**Computed densities of states near the Fermi level of crystals that contain lithium**

Calculations with vdW-DF-C09 in SIESTA provided the densities of states near the Fermi level of the 6 crystals that contain lithium collected in the following table. Prior to these calculations, the structures were relaxed with PBEsol. Unlike the other quantities, the mean atomic mass is determined by the formula alone and was not calculated.

| crystal | structure | mean atomic mass (u) | DOS within 0.2 eV of the Fermi level (states/eV per atom) |
|---|---|---|---|
| NaLiNb2S6 | R32 | 41 | 0.13 |
| LiInCuAu | F-43m | 96 | 0.25 |
| LiAlCuAu | F-43m | 74 | 0.26 |
| LiGaCuAu | F-43m | 84 | 0.26 |
| LiTlCuAu | F-43m | 118 | 0.27 |
| LiCdO2 | R-3m | 38 | 1.11 |

Among the crystals in the table, LiCdO2 has the highest density of states near the Fermi level, at 1.11 states/eV per atom, and NaLiNb2S6 has the lowest density of states near the Fermi level, at 0.13 states/eV per atom. Within this table, the mean atomic mass and the density of states near the Fermi level show no clear relation to each other. In the series LiAlCuAu 0.26 states/eV per atom, LiGaCuAu 0.26 states/eV per atom, LiInCuAu 0.25 states/eV per atom, LiTlCuAu 0.27 states/eV per atom, a single element is replaced by the next one down its group of the periodic table, but the density of states near the Fermi level neither rises nor falls consistently.

Calculations of this kind do not establish whether all of these crystals can be synthesized, and some of them exist only as theoretical structures.